The following table collects the change in volume per atom and distance to the site's neighbours for 10 point defects in crystals that contain magnesium. Every entry comes from a calculation with PBEsol in the unnamed plane-wave code.

```
crystal     crystal structure                                            defect  change in volume (%)  mean distance to neighbours (Å)
Mg3BN3               P6_3/mmc                                          16.7% Ge                   2.0                             1.78
K2MgH4                 I4/mmm  2.78% O, +3.6% biaxial strain in the (001) plane                   0.0                             1.95
Mg2Si            antifluorite                        Cu-doped, cell of 48 atoms                  −1.2                             2.65
MgZnO2                   R-3m                        Al-doped, cell of 32 atoms                   0.8                             1.98
MgZn6CdO8                  Cm                         N-doped, cell of 32 atoms                   0.0                             1.98
MgCr2O4              I4_1/amd                        Cl-doped, cell of 28 atoms                   3.6                             2.37
Mg3Zn2HgO6                 C2                         N-doped, cell of 36 atoms                   0.3                             2.02
MgCN2                    R-3m                        Se-doped, cell of 64 atoms                   3.1                             1.72
Mg2PN3                 Cmc2_1                        Ag-doped, cell of 48 atoms                   0.8                             2.25
MgCdSn2O6                  R3                        Al-doped, cell of 40 atoms                  −2.1                             1.96
```

The change in volume per atom and the distance to the site's neighbours do not seem to follow each other here in any clear way. Of all the crystals listed, Cu-doped Mg2Si has the largest distance to the site's neighbours, 2.65 Å, while Se-doped MgCN2 has the smallest, 1.72 Å.